### A comparison of Poisson's ratio, longitudinal speed of sound and transverse speed of sound in crystals that contain phosphorus

In the following table, 15 crystals that contain phosphorus are compared by their Poisson's ratio, longitudinal speed of sound and transverse speed of sound. These values come from calculations with PBEsol in VASP.

<table>
<tr><th>crystal</th><th>structure</th><th>Poisson's ratio</th><th>longitudinal speed of sound (km/s)</th><th>transverse speed of sound (km/s)</th></tr>
<tr><td>AgPO3</td><td>Fd-3m</td><td>0.32</td><td>7.320</td><td>3.7</td></tr>
<tr><td>YPS4</td><td>I-4</td><td>0.26</td><td>4.128</td><td>2.3</td></tr>
<tr><td>InB4Sb4P</td><td>I-4</td><td>0.21</td><td>5.572</td><td>3.4</td></tr>
<tr><td>Y2VPO8</td><td>I-4m2</td><td>0.32</td><td>7.100</td><td>3.6</td></tr>
<tr><td>BaNbPO2</td><td>P4/mmm</td><td>0.27</td><td>6.314</td><td>3.5</td></tr>
<tr><td>B4AsP3</td><td>P-43m</td><td>0.14</td><td>10.031</td><td>6.5</td></tr>
<tr><td>Cd2SnPbP4</td><td>I-4</td><td>0.30</td><td>4.229</td><td>2.2</td></tr>
<tr><td>Sc4Sb3P</td><td>Pm-3m</td><td>0.27</td><td>5.080</td><td>2.9</td></tr>
<tr><td>BaCa2AsP</td><td>P4mm</td><td>0.36</td><td>3.695</td><td>1.7</td></tr>
<tr><td>BaBe2P2</td><td>I4/mmm</td><td>0.21</td><td>5.824</td><td>3.5</td></tr>
<tr><td>Ga5InP6</td><td>P3m1</td><td>0.25</td><td>5.791</td><td>3.3</td></tr>
<tr><td>Al3Ga2InAs3P3</td><td>Cm</td><td>0.27</td><td>5.673</td><td>3.2</td></tr>
<tr><td>Al6As5P</td><td>Cm</td><td>0.27</td><td>6.066</td><td>3.4</td></tr>
<tr><td>ScGaAsP</td><td>P3m1</td><td>0.41</td><td>4.671</td><td>1.8</td></tr>
<tr><td>BaLiP</td><td>P6_3/mmc</td><td>0.21</td><td>4.635</td><td>2.8</td></tr>
</table>

The transverse speed of sound and the longitudinal speed of sound seem to follow each other: in most cases, a crystal with a higher transverse speed of sound also has a higher longitudinal speed of sound. An exception is YPS4: its transverse speed of sound is higher than that of ScGaAsP (2.3 km/s against 1.8 km/s), yet its longitudinal speed of sound is lower (4.128 km/s against 4.671 km/s).

Taking only the 3 crystals that contain oxygen, the mean longitudinal speed of sound comes out as 6.911 km/s, compared with 5.450 km/s for the remaining ones. B4AsP3 has the highest longitudinal speed of sound in the table (10.031 km/s), while the lowest longitudinal speed of sound belongs to BaCa2AsP (3.695 km/s).